Each row of the table is one of 7 crystals that contain phosphorus, and the columns give the maximum zone-centre phonon frequency without LO shift, estimated Vickers hardness and minimum optical phonon frequency. All values come from calculations with optB88-vdW, run in CP2K 2026.2.

| crystal | max. phonon at Γ, no LO shift (cm⁻¹) | estimated Vickers hardness (GPa) | min. optical phonon at Γ (cm⁻¹) |
|---|---|---|---|
| Al3As2P (I-4m2) | 422.72 | 6.7 | 96 |
| Al2PN (P3m1) | 630.42 | 9.6 | 153 |
| Al4As3P (P-43m) | 390.42 | 6.6 | 104 |
| AlGa2As2P (I-4m2) | 379.86 | 6.6 | 101 |
| AlGaSbP (Pmm2) | 379.89 | 5.6 | 106 |
| Al3BAs2P2 (P3m1) | 656.81 | 7.6 | 69 |
| AlIn2Sb2P (I-4m2) | 314.85 | 3.7 | 52 |

Al2PN has the highest estimated Vickers hardness in this set, 9.6 GPa, while AlIn2Sb2P has the lowest, 3.7 GPa. Crystals with a higher maximum zone-centre phonon frequency without LO shift mostly have a higher estimated Vickers hardness as well, though not in every case. AlGaSbP and AlGa2As2P go against this tendency. The maximum zone-centre phonon frequency without LO shift of AlGaSbP (379.89 cm⁻¹) is higher than that of AlGa2As2P (379.86 cm⁻¹), yet its estimated Vickers hardness (5.6 GPa) is lower than the estimated Vickers hardness of AlGa2As2P (6.6 GPa).